### Effective electron mass and band gap across crystals of space group P3

The table below collects the effective electron mass and band gap for 9 crystals of space group P3, computed with PBE in VASP 6.6.1.

| crystal | electron mass (mₑ) | band gap (eV) |
|---|---|---|
| K3S2O | 0.484 | 1.4 |
| HfSi2GeO8 | 0.674 | 4.4 |
| Si2GePbO8 | 0.848 | 1.7 |
| AlGaInB3P3N3 | 0.260 | 0.5 |
| Si2GeCO8 | 0.816 | 4.0 |
| Si2GeSnS8 | 0.279 | 0.7 |
| LiAgI2O6 | 1.187 | 2.1 |
| Si9SnC2 | 0.296 | 0.6 |
| SiGe2SnO8 | 0.549 | 2.9 |

If we look down the effective electron mass column, LiAgI2O6 has the largest effective electron mass, 1.187 mₑ, while AlGaInB3P3N3 has the smallest effective electron mass, 0.260 mₑ. There's a trend here: go to a larger effective electron mass and the band gap tends to be larger too. Take LiAgI2O6 and HfSi2GeO8, though. The effective electron mass of LiAgI2O6 is larger, 1.187 mₑ to 0.674 mₑ, but its band gap, at 2.1 eV, is smaller than the 4.4 eV of HfSi2GeO8. The 6 crystals that contain oxygen have a mean effective electron mass of 0.760 mₑ, and the rest a mean of 0.278 mₑ.